**Crystals of space group Cmce: mean nearest-neighbour distance and density**

Table lists 9 crystals of space group Cmce with mean nearest-neighbour distance and density, calculated with SevenNet-l3i5 in SevenNet. Mean atomic mass: taken from the formula, not computed.

```
crystal    mean atomic mass (u)  mean nearest-neighbour distance (Å)  density (g/cm³)
Ba4SO3                    78.67                                 2.74              5.3
LaTeO                     94.17                                 2.59              6.6
LaSeO                     77.96                                 2.42              6.1
LaSO                      62.32                                 2.30              5.3
La2PdO4                   64.03                                 2.24              7.0
La2ZnO4                   58.17                                 2.18              6.7
La2NiO4                   57.22                                 2.16              6.8
La2CuO4                   57.91                                 2.16              6.9
Ba4Ti3O10                 50.17                                 2.15              5.8
```

Crystals with a higher mean atomic mass mostly have a larger mean nearest-neighbour distance as well. LaTeO vs Ba4SO3: the mean atomic mass of LaTeO is higher (94.17 u vs 78.67 u), its mean nearest-neighbour distance smaller (2.59 Å vs 2.74 Å). Contrary to the trend. The largest mean nearest-neighbour distance belongs to Ba4SO3 (2.74 Å) and the smallest to Ba4Ti3O10 (2.15 Å). Group series LaSO 2.30 Å, LaSeO 2.42 Å, LaTeO 2.59 Å: mean nearest-neighbour distance goes up at each step.